Listed below are 10 crystals of space group Fm-3m and their maximum zone-centre phonon frequency without LO shift and Poisson's ratio, each computed in Quantum ESPRESSO with PBE.

\begin{tabular}{lrr}
\hline
crystal & max. phonon at Γ, no LO shift (cm⁻¹) & Poisson's ratio \\
\hline
Ba2CaMoO6 & 775.2 & 0.2705 \\
Ba2ZrPbO6 & 709.0 & 0.2572 \\
K2SiF6 & 696.9 & 0.2940 \\
Ag2SiF6 & 681.6 & 0.4009 \\
Cs2GeF6 & 551.2 & 0.3233 \\
RbKCd2F6 & 473.7 & 0.3251 \\
Cs2PbF6 & 466.4 & 0.3307 \\
RbKCa2F6 & 456.7 & 0.2711 \\
Li3Bi & 309.1 & 0.2003 \\
ZrZn3 & 203.8 & 0.3676 \\
\hline
\end{tabular}

Within this set, the Poisson's ratio cannot be inferred from the maximum zone-centre phonon frequency without LO shift in any clear way. Of the crystals listed, Ba2CaMoO6 has the highest maximum zone-centre phonon frequency without LO shift, 775.2 cm⁻¹, and ZrZn3 has the lowest maximum zone-centre phonon frequency without LO shift, 203.8 cm⁻¹.